Here the calculated band gaps are shown for 10 crystals of space group Cmm2. The values come from WC calculations carried out in GPAW 26.7.0. The calculations start from structures that were relaxed earlier with r2SCAN. No calculation is involved in the mean atomic mass, which is obtained from the formula.

```
crystal	mean atomic mass (u)	band gap (eV)
TaNbW2O8	64.1	0.00
WMoO6	47.0	1.10
MnCu3Se2S2	58.5	0.00
Hf2NbFeO8	52.8	0.60
Hf2TiNbO8	52.1	0.00
Si5GeSn2	56.3	0.15
Si5Sn2Pb	73.1	0.00
HfCo5NiGe6	74.4	0.00
SiGeSn2O8	38.8	1.51
V2MoO8	29.6	0.75
```

The 6 crystals that contain oxygen have a mean band gap of 0.66 eV, against 0.04 eV for the rest. As a general tendency, the mean atomic mass and the band gap move in opposite directions: crystals whose mean atomic mass is higher usually have a smaller band gap. Hf2TiNbO8 and Si5GeSn2 are one counterexample. The mean atomic mass of Si5GeSn2 (56.3 u) is higher than that of Hf2TiNbO8 (52.1 u), but the band gap of Si5GeSn2 (0.15 eV) is larger than that of Hf2TiNbO8 (0.00 eV).

With WC, calculated band gaps tend to be smaller than the measured values.